For 8 crystals of space group Pm-3m that contain phosphorus, the Debye temperature, mean nearest-neighbour distance and density were calculated in VASP 6.6.1 with PBE. The results are tabulated here.

```
crystal  elastic Debye temperature (K)  mean nearest-neighbour distance (Å)  density (g/cm³)
Ca3PF3                           451.8                               2.6510              2.3
Ca3GeP                           318.0                               2.9176              2.4
Ca3PI3                           234.9                               3.1022              3.7
Y4P3N                            455.4                               2.7564              4.6
Mn4P                             332.8                               2.3359              5.2
Y4PN3                            546.2                               2.5672              5.3
Sn4AsP3                          292.7                               2.8257              5.9
Sn4As3P                          268.5                               2.8798              6.3
```

Of all entries, Y4PN3 shows the highest Debye temperature (546.2 K) and Ca3PI3 the lowest Debye temperature (234.9 K). Where the Debye temperature is higher, the mean nearest-neighbour distance is usually smaller. Compare Y4P3N and Mn4P: Debye temperature 455.4 K against 332.8 K, mean nearest-neighbour distance 2.7564 Å against 2.3359 Å. Despite the higher Debye temperature, Y4P3N has the larger mean nearest-neighbour distance.